### Crystals of three elements: calculated minimum direct gap and effective electron mass

For 10 crystals of three elements I calculated the minimum direct gap and effective electron mass with PBE+D3 in Quantum ESPRESSO 7.5. The results are in the table that follows. All structures used here had already been relaxed with PBE. The column with the mean atomic mass comes from the formula alone.

| crystal | structure | mean atomic mass (u) | minimum direct gap (eV) | electron mass (mₑ) |
|---|---|---|---|---|
| SiGe5N8 | I-4 | 35.9 | 2.065 | 0.2 |
| Cs3BrCl2 | P-6m2 | 91.6 | 4.364 | 0.4 |
| Si4SnC5 | P3m1 | 29.1 | 2.417 | 0.3 |
| Rb3BrCl2 | P-6m2 | 67.9 | 4.228 | 0.4 |
| Zn4CdS5 | I-4m2 | 53.4 | 1.687 | 0.2 |
| SnCO4 | I-4 | 32.5 | 3.259 | 0.6 |
| Al3InN4 | Pm | 31.5 | 1.986 | 0.2 |
| AlInO3 | R3c | 38.0 | 2.289 | 0.3 |
| SiGeO4 | P2_1 | 27.5 | 4.042 | 0.6 |
| GaIn5P6 | P3m1 | 69.1 | 0.352 | 0.1 |

Crystals with a larger effective electron mass tend to have a larger minimum direct gap as well, though not in every case. One exception is SnCO4: its effective electron mass is larger than that of Cs3BrCl2 (0.6 mₑ against 0.4 mₑ), yet its minimum direct gap is smaller (3.259 eV against 4.364 eV).

No crystal in the table exceeds Cs3BrCl2 in minimum direct gap (4.364 eV), and none falls below GaIn5P6 (0.352 eV). I split the table into the 3 crystals that contain indium and the remainder. The mean minimum direct gap is 1.542 eV in the first group and 3.152 eV in the second.